The distance to the site's neighbours and change in volume per atom given here for 17 point defects in crystals that contain gallium are results of PBEsol calculations carried out with VASP 6.6.1.

| crystal | crystal structure | defect | mean distance to neighbours (Å) | change in volume (%) |
|---|---|---|---|---|
| GaAlAs2 | R3m | 25% Sn | 2.712 | 4.4 |
| Ti3Ga | P6_3/mmc | Pb-doped, cell of 24 atoms | 2.887 | 2.5 |
| Al2GaP2N | P3m1 | Hg-doped, cell of 24 atoms | 2.444 | 1.9 |
| AlGa2SbAs2 | P3m1 | Se-doped, cell of 24 atoms | 2.591 | 1.3 |
| GaBO3 | R-3c | Zn-doped, cell of 40 atoms | 2.068 | 1.1 |
| Ga3AlAs4 | Pmm2 | Ge-doped, cell of 32 atoms | 2.506 | 1.0 |
| Al3GaSbAs2P | Pm | Mg-doped, cell of 32 atoms | 2.612 | 0.5 |
| Al3Ga3As4P2 | P3m1 | 8.33% Mg | 2.519 | 0.5 |
| Ga4SbAs2P | I-4 | Sn-doped, cell of 32 atoms | 2.593 | 0.1 |
| Ga2Cu | P4/mmm | 25% Al | 2.657 | 0.1 |
| AlGaIn2O4 | P-3m1 | Si-doped, cell of 32 atoms | 1.833 | 0.1 |
| GaN | wurtzite | 5.56% Si | 1.788 | 0.0 |
| GaIn2Sb2As | P3m1 | Sn-doped, cell of 24 atoms | 2.719 | −0.2 |
| Sc4GaN5 | R-3m | Al-doped, cell of 40 atoms | 2.121 | −0.5 |
| Mg4GaBi | R-3m | Ag-doped, cell of 24 atoms | 3.020 | −0.9 |
| Al3Ga2InP6 | Pm | Si-doped, cell of 24 atoms | 2.291 | −0.9 |
| Ga3In3As5P | Pmm2 | Si-doped, cell of 24 atoms | 2.375 | −1.5 |

For these crystals, the distance to the site's neighbours shows no clear dependence on the change in volume per atom. Ag-doped Mg4GaBi has the largest distance to the site's neighbours of the table, 3.020 Å, and GaN with 5.56% Si the smallest, 1.788 Å. For the 3 crystals that contain nitrogen, the distance to the site's neighbours averages 2.118 Å. The remaining crystals average 2.527 Å.